We calculated the density and mean nearest-neighbour distance of 10 crystals that contain rhenium with PBEsol in SIESTA. The table reports the results.

| crystal | structure | density (g/cm³) | mean nearest-neighbour distance (Å) |
|---|---|---|---|
| ReW2MoO12 | P4mm | 6.378 | 1.84 |
| Sr2MgReO6 | I4/m | 6.536 | 2.07 |
| AgReO4 | I4_1/a | 7.298 | 1.87 |
| ReO3 | ReO3 type | 7.331 | 1.88 |
| Cd2ReC2 | Imm2 | 7.811 | 2.14 |
| ReTeS | F-43m | 9.032 | 2.50 |
| ReMo4 | C2/m | 12.398 | 2.69 |
| PdReAs | P-62m | 13.847 | 2.64 |
| TiTaRe2 | P2/m | 16.184 | 2.67 |
| AgRe2 | Fmmm | 17.088 | 2.62 |

Among these crystals, ReMo4 reaches the largest mean nearest-neighbour distance. The crystal with the smallest mean nearest-neighbour distance is ReW2MoO12. Where the density is higher, the mean nearest-neighbour distance is usually larger too. AgRe2 and ReMo4 form an exception. The density of AgRe2 (17.088 g/cm³) is higher than that of ReMo4 (12.398 g/cm³). Even so, the mean nearest-neighbour distance of AgRe2 (2.62 Å) is smaller than that of ReMo4 (2.69 Å).